Computed elastic constant C13, elastic constant C12, minimum optical phonon frequency and maximum zone-centre phonon frequency without LO shift for crystals of space group R-3m

The values in this table come from SevenNet-l3i5+D3(BJ) calculations in SevenNet 0.13.0 and cover the elastic constant C13, elastic constant C12, minimum optical phonon frequency and maximum zone-centre phonon frequency without LO shift of 14 crystals of space group R-3m.

| crystal | C13 (GPa) | C12 (GPa) | min. optical phonon at Γ (cm⁻¹) | max. phonon at Γ, no LO shift (cm⁻¹) |
|---|---|---|---|---|
| Zr3Hf2O10 | 199.1 | 164.11 | 65 | 623.7 |
| Sc4AlN5 | 105.7 | 141.89 | 120 | 764.0 |
| Ge5SnN8 | 114.9 | 132.61 | 97 | 763.5 |
| LiAsO2 | 101.3 | 121.56 | -267 | 559.0 |
| Sc3Zn2AlO8 | 96.4 | 117.40 | 115 | 632.9 |
| YSc4N5 | 103.9 | 97.87 | 114 | 675.9 |
| Li3AgH4 | 2.9 | 79.74 | -298 | 1187.8 |
| LiScO2 | 36.3 | 70.87 | -163 | 852.2 |
| Bi8Se9 | 29.4 | 28.52 | 15 | 172.2 |
| Bi2Te3 | 28.4 | 22.36 | 38 | 139.0 |
| Li3AgBr4 | 23.8 | 21.70 | 36 | 331.1 |
| KN3 | 18.2 | 16.78 | 120 | 2183.2 |
| NaN3 | 25.0 | 16.28 | 146 | 2210.6 |
| RbNaI2O8 | 6.8 | 8.22 | 46 | 838.1 |

A higher elastic constant C13 tends to go with a higher elastic constant C12 in this table. Counter to this tendency, the elastic constant C12 of NaN3 (16.28 GPa) is lower than that of Li3AgH4 (79.74 GPa), even though the elastic constant C13 of NaN3 is higher (25.0 GPa vs 2.9 GPa). The elastic constant C13 ranges from 2.9 GPa for Li3AgH4 to 199.1 GPa for Zr3Hf2O10. In this table, a negative frequency denotes an imaginary mode. Such a mode shows that the crystal does not remain stable in the given structure.